### Calculated ionisation energy and band gap for films with (10-10) faces

The table lists the ionisation energy and band gap of 15 films with (10-10) faces, calculated with HSE06@PBE in GPAW 26.7.0. Before these calculations, the structures were relaxed with a different method, PBEsol.

| crystal | crystal structure | film | ionisation energy (eV) | band gap (eV) |
|---|---|---|---|---|
| GaSb(10-10) | wurtzite | 7.5 Å | 4.79 | 1.1 |
| ZnSe(10-10) | wurtzite | 13.8 Å | 6.32 | 2.6 |
| AgCl(10-10) | wurtzite | 7.3 Å | 7.23 | 2.8 |
| Li3N(10-10) | P6/mmm | 9.4 Å | 3.66 | 1.9 |
| SiC(10-10) | wurtzite | 10.7 Å, H-capped | 5.55 | 3.7 |
| Al2GaInO6(10-10) | P-3m1 | 5.5 Å | 7.57 | 3.3 |
| AlN(10-10) | wurtzite | 16.2 Å | 6.59 | 4.0 |
| Ga3As2P(10-10) | P6_3mc | 6.8 Å | 5.37 | 1.8 |
| ZnO(10-10) | wurtzite | 5.6 Å | 7.37 | 3.0 |
| ZnS(10-10) | P6_3mc | 7.6 Å | 5.86 | 2.1 |
| CdS(10-10) | NiAs type | 9.9 Å | 6.24 | 1.4 |
| GaP(10-10) | wurtzite | 6.6 Å | 5.73 | 2.2 |
| BaCa2F6(10-10) | P-3m1 | 14.0 Å | 8.52 | 7.6 |
| CaLiP(10-10) | P-62m | 12.0 Å | 3.29 | 1.6 |
| AlGa3In2As6(10-10) | P31m | 6.1 Å | 5.53 | 1.4 |

The ionisation energy ranges from 3.29 eV for CaLiP(10-10) to 8.52 eV for BaCa2F6(10-10). Crystals with a higher ionisation energy mostly have a larger band gap as well.

The tendency does not hold for ZnSe(10-10) and SiC(10-10). Although the ionisation energy of ZnSe(10-10) is higher (6.32 eV against 5.55 eV), its band gap is smaller (2.6 eV against 3.7 eV). On average, the ionisation energy is 4.80 eV for the 3 crystals that contain phosphorus and 6.27 eV for the rest.